For 11 crystals of space group Imma, we calculated the mean nearest-neighbour distance and density using rigid-ion Morse as implemented in LAMMPS, and the results are collected here. The mean atomic mass is not a calculated result but follows directly from the formula.

```
crystal,mean nearest-neighbour distance (Å),density (g/cm³),mean atomic mass (u)
Mg2SiO4,1.770,3.4,20.1
ZnCoSiO4,1.853,5.2,30.9
ScZnAlO4,1.960,4.5,28.8
CrFeCoO4,1.976,5.3,33.0
Mg2SnO4,2.035,4.7,33.0
MgZrO3,2.052,4.5,32.7
Mg3ZnO4,2.099,4.5,25.3
CaZrO3,2.139,4.5,35.9
SrZrO3,2.188,5.3,45.4
BaSnO3,2.233,7.2,60.8
BaZrO3,2.272,6.2,55.3
```

Crystals with a larger mean nearest-neighbour distance tend to have a higher mean atomic mass as well. An exception appears for Mg3ZnO4 and CrFeCoO4, where Mg3ZnO4 has the larger mean nearest-neighbour distance (2.099 Å against 1.976 Å) but a lower mean atomic mass (25.3 u against 33.0 u).